For 9 crystals that contain barium, the table gives the elastic constant C13, shear modulus and elastic constant C11 as calculated with PET-MAD-S 1.6 using UPET.

```
crystal             C13 (GPa)  shear modulus (GPa)  C11 (GPa)
Ba2CaWSe6 (I4/m)         37.7                12.69       69.9
BaHgF4 (R-3m)            59.7                 9.42       78.0
BaYMg4 (P-6m2)           14.5                18.23       52.9
Ba2HfPbO6 (P4/mmm)       69.6                88.54      285.1
BaAlPb (P-6m2)           18.3                24.28       73.6
BaZrIn6 (P4/mmm)         34.1                24.66       69.6
BaRh2AsP (I4mm)          44.7                39.55      155.6
Ba2HfO4 (I4/mmm)         65.4                65.04      238.6
Ba5Al9 (R-3m)            22.2                27.74       74.4
```

Where the elastic constant C11 is higher, the elastic constant C13 is usually higher as well. Compared with BaZrIn6, BaAlPb has the higher elastic constant C11 (73.6 GPa against 69.6 GPa) and still the lower elastic constant C13 (18.3 GPa against 34.1 GPa). The elastic constant C11 ranges from 52.9 GPa for BaYMg4 to 285.1 GPa for Ba2HfPbO6.